## Computed minimum optical phonon frequency and refractive index of crystals of two elements

The table contains 8 crystals of two elements together with their minimum optical phonon frequency and refractive index, which were calculated with PBEsol in VASP.

```
crystal	structure	min. optical phonon at Γ (cm⁻¹)	long-wavelength refractive index
MgH2	Pbcn	177.75	2.1
GeO2	C2/c	-33.66	1.7
CeO2	I4_1/amd	111.11	2.4
CO2	P6_222	-244.73	1.8
Lu2O3	P6/mmm	102.30	1.9
SiO2	P2_12_12_1	27.47	1.5
TiO2	Pbcn	147.11	2.7
SnO2	P3_221	96.32	2.0
```

Crystals with a higher minimum optical phonon frequency tended to have a higher refractive index as well. The trend was broken by SiO2 and CO2: although the minimum optical phonon frequency of SiO2 (27.47 cm⁻¹) was higher than that of CO2 (-244.73 cm⁻¹), its refractive index (1.5) was lower than that of CO2 (1.8). The highest refractive index in the table was found for TiO2, at 2.7, while the lowest refractive index was that of SiO2, at 1.5.

A negative entry in the phonon table marked an imaginary frequency. We took this to mean that the structure was not stable as it was set up.